The table lists the minimum optical phonon frequency, maximum zone-centre phonon frequency without LO shift and volume per atom of 20 crystals of space group P-4m2, as calculated with SevenNet-0 in SevenNet.

```
crystal	min. optical phonon at Γ (cm⁻¹)	max. phonon at Γ, no LO shift (cm⁻¹)	volume per atom (Å³)
KNbCuN2	-52	401	17.3
Th2SbPTe2	-96	211	28.0
Na2CdFeAs2	42	175	21.7
CsVCuN2	-110	370	17.0
NbBiO4	-165	598	12.8
Zr2HfMoO8	23	621	11.2
Ge3Sn	40	198	26.8
ZrGeO4	-140	674	11.1
Ca2FeMoSi2	117	366	20.6
ZrHfNb2O8	24	545	11.3
KMnCuN2	67	450	14.5
SiGe3	56	321	22.7
Cu2PF	41	367	13.3
ZrHf3O8	-50	638	11.4
YGaN2	150	510	15.2
MnFeNi3Pd3	15	218	13.1
LuNbO4	-120	634	11.2
La2FeMoPb2	-65	148	25.8
Al2WMo5	113	305	15.4
Ga2BiAs	58	192	28.3
```

Crystals with a higher maximum zone-centre phonon frequency without LO shift tend to have a smaller volume per atom. This tendency is not followed by KNbCuN2 and MnFeNi3Pd3. Although KNbCuN2 has the higher maximum zone-centre phonon frequency without LO shift (401 cm⁻¹ against 218 cm⁻¹), its volume per atom is larger (17.3 Å³ against 13.1 Å³). A further exception is given by Th2SbPTe2 and Na2CdFeAs2. The maximum zone-centre phonon frequency without LO shift of Th2SbPTe2 (211 cm⁻¹) is higher than that of Na2CdFeAs2 (175 cm⁻¹), yet the volume per atom of Th2SbPTe2 (28.0 Å³) is larger than that of Na2CdFeAs2 (21.7 Å³). The volume per atom is 20.6 Å³ for Ca2FeMoSi2 and 13.3 Å³ for Cu2PF, a clear difference, even though the maximum zone-centre phonon frequency without LO shift is almost the same (366 cm⁻¹ and 367 cm⁻¹). Imaginary phonon frequencies are listed in the table as negative numbers. Where one appears, the structure is taken to be unstable in the form given. Such calculations give no indication of whether every one of these crystals can be made, and some of them exist only on paper.